## Calculated outward shift of the neighbours, gap between filled and empty levels and maximum shift of a host atom of oxygen vacancies in crystals that contain oxygen

Listed below are the outward shift of the neighbours, gap between filled and empty levels and maximum shift of a host atom of 13 oxygen vacancies in crystals that contain oxygen. None of the values is taken from experiment: each was calculated with PBEsol, with VASP 6.6.1 used for the runs.

| crystal | crystal structure | defect | mean outward shift of neighbours (Å) | gap between filled and empty levels (eV) | max. shift of a host atom (Å) |
|---|---|---|---|---|---|
| Mg4ZnCdO6 | P2/m | O vacancy (site 3 of 4), cell of 23 atoms | 0.026 | 0.346 | 0.03 |
| MgZn4CdO6 | P2/m | O vacancy (site 3 of 4), cell of 23 atoms | -0.055 | 0.314 | 0.06 |
| La3YO6 | P3m1 | O vacancy (site 6 of 6), cell of 29 atoms | 0.023 | 0.539 | 0.08 |
| Li8TiO6 | P6_3cm | O vacancy (next to 4 Li and 1 Ti), cell of 29 atoms | 0.080 | 1.371 | 0.14 |
| HfTiO4 | Pmc2_1 | O vacancy (next to 2 Ti), cell of 23 atoms | -0.025 | 0.347 | 0.16 |
| KPd2O3 | R-3m | O vacancy, cell of 23 atoms | -0.081 | 0.044 | 0.16 |
| SiO2 | I-4m2 | O vacancy (site 2 of 3), cell of 29 atoms | -0.177 | 5.370 | 0.20 |
| MgZn4O5 | Cm | O vacancy (site 2 of 5), cell of 29 atoms | -0.160 | 1.967 | 0.26 |
| MgZn4Cd3O8 | P3m1 | O vacancy (next to 3 Cd and 1 Zn), cell of 31 atoms | -0.252 | 0.671 | 0.31 |
| Zn2AlGa3O8 | R-3m | O vacancy (next to 1 Al, 2 Ga and 1 Zn), cell of 27 atoms | -0.086 | 1.550 | 0.34 |
| AlCuO2 | P6_3/mmc | O vacancy, cell of 31 atoms | -0.097 | 1.792 | 0.35 |
| Li8CeO6 | R-3 | O vacancy, cell of 29 atoms | 0.157 | 0.000 | 0.35 |
| GeSn3O8 | Immm | O vacancy (site 1 of 3), cell of 23 atoms | -0.158 | 1.452 | 0.56 |

At one end of the range lies the O vacancy in Li8CeO6, whose outward shift of the neighbours of 0.157 Å is the largest in the table. At the other end lies the O vacancy in MgZn4Cd3O8, with -0.252 Å. Crystals with a larger gap between filled and empty levels are generally found to have a smaller outward shift of the neighbours, although the trend is not followed in every case. An exception to this is found in the O vacancy in Li8TiO6 and the O vacancy in KPd2O3. The gap between filled and empty levels of the O vacancy in Li8TiO6 is larger (1.371 eV against 0.044 eV), yet its outward shift of the neighbours is larger, at 0.080 Å compared with -0.081 Å.